Calculated outward shift of the neighbours and maximum shift of a host atom are given below for 13 oxygen vacancies in crystals that contain oxygen. All values were obtained with PET-OMat-S+D3(BJ) using UPET 0.3.1.

| crystal | crystal structure | defect | mean outward shift of neighbours (Å) | max. shift of a host atom (Å) |
|---|---|---|---|---|
| V2O5 | Pmmn | O vacancy (3-fold site), cell of 27 atoms | -0.05 | 2.754 |
| Rb3NbO8 | I-42m | O vacancy (5-fold site), cell of 23 atoms | -0.76 | 0.764 |
| AlGaO3 | R32 | O vacancy (site 1 of 2), cell of 39 atoms | -0.11 | 0.363 |
| Ga2O3 | R-3c | O vacancy, cell of 39 atoms | -0.11 | 0.348 |
| ZnCdSnO4 | Pmma | O vacancy (3-fold site), cell of 27 atoms | -0.13 | 0.238 |
| CsAlO2 | Fd-3m | O vacancy, cell of 31 atoms | -0.18 | 0.180 |
| NiO2 | P-3m1 | O vacancy, cell of 26 atoms | 0.04 | 0.105 |
| ZrO2 | P4_2/nmc | O vacancy, cell of 23 atoms | -0.06 | 0.098 |
| WMoO4 | P-6m2 | O vacancy (next to 3 Mo), +2% biaxial strain in the (0001) plane, cell of 23 atoms | 0.04 | 0.082 |
| Ta2O5 | C2/c | O vacancy (site 1 of 3), cell of 27 atoms | -0.01 | 0.064 |
| SrO | rock salt | O vacancy, cell of 31 atoms | 0.06 | 0.063 |
| Li2O | antifluorite | O vacancy, cell of 23 atoms | 0.04 | 0.042 |
| MgO | rock salt | O vacancy, cell of 53 atoms | -0.01 | 0.011 |

Of the crystals listed, the O vacancy in SrO has the largest outward shift of the neighbours (0.06 Å) and the O vacancy in Rb3NbO8 the smallest (-0.76 Å). There is a broad tendency for the outward shift of the neighbours to fall as the maximum shift of a host atom rises, with some exceptions. Compare the O vacancy in V2O5 and the O vacancy in CsAlO2: the maximum shift of a host atom is larger for the O vacancy in V2O5 (2.754 Å as opposed to 0.180 Å), yet the outward shift of the neighbours of the O vacancy in V2O5 is larger, at -0.05 Å against -0.18 Å.